Data on crystals of the CsCl type: elastic constant C11, elastic constant C12 and density

The following data cover 10 crystals of the CsCl type. Their elastic constant C11, elastic constant C12 and density were calculated with r2SCAN, using the unnamed plane-wave code.

| crystal | C11 (GPa) | C12 (GPa) | density (g/cm³) |
|---|---|---|---|
| TaNb | 265.4 | 152 | 12.61 |
| CuPd | 197.7 | 161 | 10.67 |
| GaRu | 334.2 | 172 | 10.52 |
| GaPd | 174.2 | 143 | 10.03 |
| MoSb | 300.5 | 109 | 10.03 |
| GaCo | 263.3 | 172 | 9.29 |
| NiGe | 170.5 | 142 | 8.62 |
| ZnCu | 146.7 | 129 | 8.61 |
| LiLu | 53.7 | 25 | 6.34 |
| ScCo | 227.4 | 80 | 5.80 |

Crystals with a higher density tend to have a higher elastic constant C12 as well. Compare TaNb with GaCo: the density is 12.61 g/cm³ for TaNb and 9.29 g/cm³ for GaCo, so higher for TaNb, whereas the elastic constant C12 of TaNb, 152 GPa, is lower than that of GaCo, 172 GPa. Another exception is found for MoSb and NiGe. Of the two, MoSb has the higher density, at 10.03 g/cm³ against 8.62 g/cm³, but its elastic constant C12 (109 GPa) is lower than that of NiGe (142 GPa). The values of density span the interval between ScCo, with 5.80 g/cm³, and TaNb, with 12.61 g/cm³.